Listed below are 12 crystals of space group Imm2, each with its maximum zone-centre phonon frequency without LO shift, minimum optical phonon frequency and volume per atom, all calculated with PET-MAD-S 1.6+D3(BJ) as implemented in UPET.

| crystal | max. phonon at Γ, no LO shift (cm⁻¹) | min. optical phonon at Γ (cm⁻¹) | volume per atom (Å³) |
|---|---|---|---|
| Y2Sc3Al2N7 | 742.98 | -219.99 | 11.387 |
| YScGaN3 | 599.20 | -149.87 | 11.805 |
| Si2PbC3 | 863.59 | 153.24 | 12.474 |
| TaNbP2 | 373.07 | 151.75 | 15.571 |
| TaNbBi2 | 237.57 | 92.92 | 22.506 |
| Ga3SbAsP | 340.15 | 66.75 | 23.424 |
| Al3SbAsP | 407.50 | 75.23 | 23.770 |
| AlGa2Sb3 | 320.81 | 57.40 | 28.643 |
| In3SbAsP | 292.51 | 45.96 | 29.067 |
| CdHg4TeSe4 | 175.92 | 19.98 | 30.217 |
| Ga2InSb3 | 218.37 | 48.61 | 30.312 |
| Cd2HgTe2S | 235.74 | 10.68 | 31.310 |

In general, the maximum zone-centre phonon frequency without LO shift decreases as the volume per atom increases, although the correspondence is not strict. Al3SbAsP departs from this tendency. Its volume per atom is larger than that of TaNbBi2 (23.770 Å³ against 22.506 Å³), yet its maximum zone-centre phonon frequency without LO shift is higher (407.50 cm⁻¹ against 237.57 cm⁻¹). No regular progression of the volume per atom is seen when a single element is replaced by heavier members of its group: Al3SbAsP 23.770 Å³, Ga3SbAsP 23.424 Å³, In3SbAsP 29.067 Å³. In the phonon frequencies tabulated here, a negative entry denotes an imaginary frequency, which indicates that the structure is not stable in this form.